Here we look at 7 point defects in crystals that contain hafnium. For each one, the table gives the density of states near the Fermi level and distance to the site's neighbours as calculated with r2SCAN using the unnamed code.

| crystal | crystal structure | defect | DOS within 0.4 eV of the Fermi level (states/eV per atom) | mean distance to neighbours (Å) |
|---|---|---|---|---|
| Hf6O | P-31c | 12.5% C | 0.52 | 2.257 |
| Hf3CN2 | C2/c | F-doped, cell of 36 atoms | 0.24 | 2.458 |
| ZrHf4Ti2IrSi8 | Pm | Al-doped, cell of 32 atoms | 0.39 | 2.675 |
| HfTaSe4 | – | 4.17% Cl, sheet | 0.24 | 2.676 |
| HfTiSi4 | C2/m | 4.17% Al | 0.24 | 2.685 |
| HfRh3 | Cu3Au type | Ti-doped, cell of 32 atoms | 0.85 | 2.723 |
| SrHfP2 | R-3m | Eu-doped, cell of 28 atoms | 0.25 | 2.972 |

Within this table, knowing the density of states near the Fermi level of a crystal does not help to predict its distance to the site's neighbours in any clear way. Among these crystals, Eu-doped SrHfP2 has the largest distance to the site's neighbours (2.972 Å). The smallest value, 2.257 Å, is found for Hf6O with 12.5% C.